Results for films that contain oxygen: electron affinity, ionisation energy and band gap

The table covers 7 films that contain oxygen. Their electron affinity, ionisation energy and band gap were obtained from calculations with PBE+U in SIESTA. Geometries were taken from a prior relaxation with PBEsol.

| crystal | crystal structure | film | electron affinity (eV) | ionisation energy (eV) | band gap (eV) |
|---|---|---|---|---|---|
| LiCoO2(11-20) | P6_3mc | 7.0 Å | 4.3 | 4.70 | 0.4 |
| AlCoO3(11-20) | R-3 | 7.2 Å | 5.6 | 6.25 | 0.7 |
| NaCoO2(11-20) | R-3m | 7.2 Å | 2.7 | 3.46 | 0.7 |
| V2O5(010) | Pmmn | 11.5 Å | 4.8 | 6.34 | 1.5 |
| Sr2ZrTiO6(100) | I4/m | 8.4 Å | 2.6 | 5.81 | 3.2 |
| TiO2(010) | Pbca | 4.6 Å | 4.2 | 8.02 | 3.8 |
| ZrTiO4(100) | Pmn2_1 | 3.9 Å | 2.9 | 7.28 | 4.4 |

In the table, LiCoO2(11-20) has the smallest band gap, 0.4 eV, and ZrTiO4(100) the largest, 4.4 eV. Across the table, ionisation energy and band gap largely rise together. Compare LiCoO2(11-20) and NaCoO2(11-20): ionisation energy 4.70 eV and 3.46 eV, band gap 0.4 eV and 0.7 eV. Despite the higher ionisation energy, LiCoO2(11-20) has the smaller band gap. The mean band gap is 3.8 eV for the 3 crystals that contain titanium and 0.8 eV for all others.